Calculated densities of states near the Fermi level of crystals of four elements

We calculated the densities of states near the Fermi level of 15 crystals of four elements. The method was LDA, and the program was VASP 6.6.1. The results are in the table. A prior relaxation with r2SCAN supplied the crystal structures. The mean atomic mass came from the formula alone, not from the calculations.

```json
[
  {"crystal": "In2AuBiSe2", "structure": "I-4m2", "DOS within 0.2 eV of the Fermi level (states/eV per atom)": 0.20, "mean atomic mass (u)": 132.3},
  {"crystal": "CuAuPd4Sn2", "structure": "Pmmm", "DOS within 0.2 eV of the Fermi level (states/eV per atom)": 0.60, "mean atomic mass (u)": 115.5},
  {"crystal": "AlGa3Bi3P", "structure": "Pmm2", "DOS within 0.2 eV of the Fermi level (states/eV per atom)": 0.09, "mean atomic mass (u)": 111.8},
  {"crystal": "TaWCN", "structure": "P3m1", "DOS within 0.2 eV of the Fermi level (states/eV per atom)": 0.39, "mean atomic mass (u)": 97.7},
  {"crystal": "HfTa2W2C5", "structure": "C2/m", "DOS within 0.2 eV of the Fermi level (states/eV per atom)": 0.32, "mean atomic mass (u)": 96.8},
  {"crystal": "In2GeTe2S2", "structure": "Imm2", "DOS within 0.2 eV of the Fermi level (states/eV per atom)": 0.31, "mean atomic mass (u)": 88.8},
  {"crystal": "HfNbPb2O6", "structure": "Fm-3m", "DOS within 0.2 eV of the Fermi level (states/eV per atom)": 0.42, "mean atomic mass (u)": 78.2},
  {"crystal": "Ta2Nb2CN3", "structure": "I4/mmm", "DOS within 0.2 eV of the Fermi level (states/eV per atom)": 0.47, "mean atomic mass (u)": 75.2},
  {"crystal": "Ta2Nb2CN3", "structure": "P3m1", "DOS within 0.2 eV of the Fermi level (states/eV per atom)": 0.53, "mean atomic mass (u)": 75.2},
  {"crystal": "Sc2Ga4FeGe2", "structure": "I4/mmm", "DOS within 0.2 eV of the Fermi level (states/eV per atom)": 0.40, "mean atomic mass (u)": 63.3},
  {"crystal": "HfTi2NbSi4", "structure": "Pmmm", "DOS within 0.2 eV of the Fermi level (states/eV per atom)": 0.58, "mean atomic mass (u)": 59.9},
  {"crystal": "Sr2CuWO6", "structure": "I4/m", "DOS within 0.2 eV of the Fermi level (states/eV per atom)": 0.31, "mean atomic mass (u)": 51.9},
  {"crystal": "Sc2Al4FeGe2", "structure": "I4/mmm", "DOS within 0.2 eV of the Fermi level (states/eV per atom)": 0.43, "mean atomic mass (u)": 44.3},
  {"crystal": "InCuGe2O6", "structure": "R3", "DOS within 0.2 eV of the Fermi level (states/eV per atom)": 0.44, "mean atomic mass (u)": 42.0},
  {"crystal": "YMg2PC", "structure": "P4mm", "DOS within 0.2 eV of the Fermi level (states/eV per atom)": 0.09, "mean atomic mass (u)": 36.1}
]
```

The mean density of states near the Fermi level was 0.50 states/eV per atom for the 4 crystals that contain niobium. It was 0.33 states/eV per atom for all other crystals. In these crystals, the mean atomic mass did not follow the density of states near the Fermi level in any clear way.